## A table of basal-plane Drude plasma energy and lattice parameter a for crystals of space group I4/mmm that contain carbon

Here we have calculated the basal-plane Drude plasma energy and lattice parameter a for 14 crystals of space group I4/mmm that contain carbon, using PBE as the method and VASP as the program, and collected the results in a table.

```
crystal   basal-plane Drude plasma energy (eV)   a (Å)
Hf2TiC3                                    3.1  3.2293
LuNi2P2C                                   4.6  3.6610
ZrHf2C3                                    3.1  3.3010
LaNi2B2C                                   4.9  3.7894
Sc2BC2                                     2.9  3.3401
YNi2B2C                                    4.7  3.5451
Zr2HfC3                                    3.0  3.3159
LaC2                                       5.2  3.9491
Hf2TaC3                                    5.4  3.2442
HfTa2C3                                    6.6  3.2044
Zr2TaC3                                    5.2  3.2732
HfTi2C3                                    2.9  3.1581
YNi2P2C                                    4.6  3.7088
LuNi2B2C                                   4.7  3.4743
```

If we compare the lattice parameter a with the basal-plane Drude plasma energy, no clear pattern appears in these data. ZrHf2C3 and Zr2TaC3 are close in lattice parameter a, at 3.3010 Å and 3.2732 Å, but they differ clearly in basal-plane Drude plasma energy, which is 3.1 eV for ZrHf2C3 and 5.2 eV for Zr2TaC3.